Computed density of states near the Fermi level and work function for films with (001) faces

The table below lists the density of states near the Fermi level and work function of 15 films with (001) faces, all calculated with LDA in GPAW. Before these runs, the structures had been relaxed using PBEsol.

```
crystal         crystal structure                     film  DOS within 0.2 eV of the Fermi level (states/eV per atom)  work function (eV)
Ni(001)                       fcc                    8.7 Å                                                        1.7                 5.3
LiCoAs(001)                P4/nmm                    6.1 Å                                                        0.8                 2.9
ZrGaH3(001)                  Cmcm                    5.5 Å                                                        0.3                 4.5
TiRuGe(001)                     –  12 Å, Ti at the surface                                                        0.5                 4.1
Mg2Zn(001)                      –  14 Å, Mg at the surface                                                        0.4                 3.6
Li9Al4(001)                   P-1                   10.3 Å                                                        0.3                 3.0
Ta3Si2Ge4(001)                 C2                   20.0 Å                                                        0.5                 4.6
CoRuSi2(001)                 P2_1                    9.1 Å                                                        0.5                 4.8
Hf2Au(001)                 I4/mmm                   11.5 Å                                                        1.4                 4.3
HfC(001)                rock salt                   11.5 Å                                                        0.2                 4.5
TiB(001)                     Pnma                    4.5 Å                                                        1.0                 4.1
V(001)                        bcc                   10.4 Å                                                        1.4                 4.0
Li(001)                       fcc                   10.8 Å                                                        0.4                 3.0
Mo2C(001)                    Pbcn                    7.8 Å                                                        0.8                 4.0
TiSi2(001)                   Fddd                    6.4 Å                                                        0.9                 4.0
```

No clear relation between the work function and the density of states near the Fermi level was seen in this table. For the 3 crystals that contain lithium, the mean work function came to 3.0 eV. For the remaining crystals it came to 4.3 eV. The work function ranged from 2.9 eV for LiCoAs(001) up to 5.3 eV for Ni(001).